Calculations with r2SCAN+D3(BJ) in VASP gave the density and effective electron mass of 8 crystals of four elements. These values are collected in the table.

| crystal | density (g/cm³) | electron mass (mₑ) |
|---|---|---|
| H4SeCN2 (P2_12_12) | 2.229 | 1.21 |
| Zr2PtSnS8 (C2/m) | 4.763 | 0.53 |
| Mg2In2Te2Se3 (P-3m1) | 5.049 | 0.29 |
| BiSbTe2Se (C2) | 6.816 | 0.25 |
| Ga8TeSe6S (Cm) | 4.979 | 0.19 |
| GaIn3Se3S (Cm) | 5.161 | 0.15 |
| Bi3SbTe4S2 (Cm) | 7.020 | 0.14 |
| GaIn5Te3Se3 (Cm) | 5.471 | 0.11 |

The density is highest for Bi3SbTe4S2 and lowest for H4SeCN2. The values are 7.020 g/cm³ and 2.229 g/cm³. In most pairs of crystals, the one with the larger effective electron mass has the lower density.

BiSbTe2Se and GaIn3Se3S break the tendency. With 0.25 mₑ, the effective electron mass of BiSbTe2Se is larger than the 0.15 mₑ of GaIn3Se3S. Its density, 6.816 g/cm³, is higher than the 5.161 g/cm³ of GaIn3Se3S. Of the crystals listed, 5 contain tellurium. Their density averages 5.867 g/cm³, against 4.051 g/cm³ for the others.